Band gap and effective hole mass for a set of crystals of three elements

The table below lists the band gap and effective hole mass of 7 crystals of three elements, calculated with GLLB-SC in GPAW. Prior to the calculations, each structure was relaxed with rVV10.

| crystal | structure | band gap (eV) | hole mass (mₑ) |
|---|---|---|---|
| In2ICl | Amm2 | 1.906 | 0.334 |
| Ge2SeS | Pmn2_1 | 1.791 | 0.405 |
| Sc2Ge2S5 | P-3m1 | 1.727 | 0.473 |
| SiGeP2 | P3m1 | 1.700 | 0.509 |
| Sc2Ge2Te5 | P-3m1 | 1.269 | 0.467 |
| WMoTe4 | P-6m2 | 1.122 | 0.526 |
| Ge4Se3S | R3m | 0.768 | 0.209 |

Band gap ranges from 0.768 eV for Ge4Se3S up to 1.906 eV for In2ICl. There is no evident trend linking effective hole mass to band gap in the data below.